### Results for films that contain niobium: density of states near the Fermi level and work function

Each of the 15 films that contain niobium below is given with its density of states near the Fermi level and work function. These were calculated with r2SCAN+SOC in the unnamed code. The crystal structures used here were relaxed beforehand with r2SCAN.

```
crystal          crystal structure    film  DOS within 0.2 eV of the Fermi level (states/eV per atom)  work function (eV)
Nb5W2(100)                  I4/mmm   4.8 Å                                                        0.8                 3.6
Nb8Ru(101)                  I4/mmm  12.3 Å                                                        0.9                 3.6
TaNbC2(11-20)                 R-3m   7.9 Å                                                        0.4                 3.8
Ta6Nb(10-11)                   R-3   8.2 Å                                                        1.2                 4.0
NbN(11-20)                 WC type   8.8 Å                                                        0.5                 4.1
NbSi2(11-20)                P6_422   8.7 Å                                                        0.3                 4.2
NbGe2(11-20)                P6_222   5.8 Å                                                        0.6                 4.2
Nb4O5(001)                P4_2/nmc   9.6 Å                                                        0.3                 4.2
NbWSi2C4(11-20)               P3m1   4.7 Å                                                        0.2                 4.3
NbWCN(11-20)                  P3m1   5.8 Å                                                        0.6                 4.4
NbW8(100)                   I4/mmm  19.0 Å                                                        0.5                 4.4
Nb3S4(0001)                 P6_3/m   8.4 Å                                                        0.6                 4.4
MgNbPt2(110)                P4/mmm   8.1 Å                                                        0.7                 4.5
Nb8Au(110)                  I4/mmm  13.7 Å                                                        1.1                 4.5
NbPt8(001)                  I4/mmm   3.9 Å                                                        0.8                 5.5
```

The density of states near the Fermi level and the work function show no clear relation here.